# Table of band gaps, crystals of two elements

This table covers 6 crystals of two elements. The columns give band gaps, calculated with HSE06 in VASP. The mean atomic mass follows directly from the formula. It was not calculated.

\begin{tabular}{lrrr}
\hline
crystal & structure & mean atomic mass (u) & band gap (eV) \\
\hline
SrCl2 & fluorite & 52.8 & 6.58 \\
CsBr & CsCl type & 106.4 & 5.59 \\
KBr & R3m & 59.5 & 5.47 \\
MgSe & rock salt & 51.6 & 2.67 \\
MgSe & CsCl type & 51.6 & 0.45 \\
Be2N & P6/mmm & 10.7 & 0.00 \\
\hline
\end{tabular}

A higher mean atomic mass mostly goes with a larger band gap. Compare CsBr and SrCl2. For CsBr, the mean atomic mass is 106.4 u, for SrCl2 it is 52.8 u. So the mean atomic mass of CsBr is higher. But the band gap of CsBr, 5.59 eV, is smaller than that of SrCl2, 6.58 eV. SrCl2 has the largest band gap in the table, 6.58 eV. The smallest band gap belongs to Be2N, with 0.00 eV.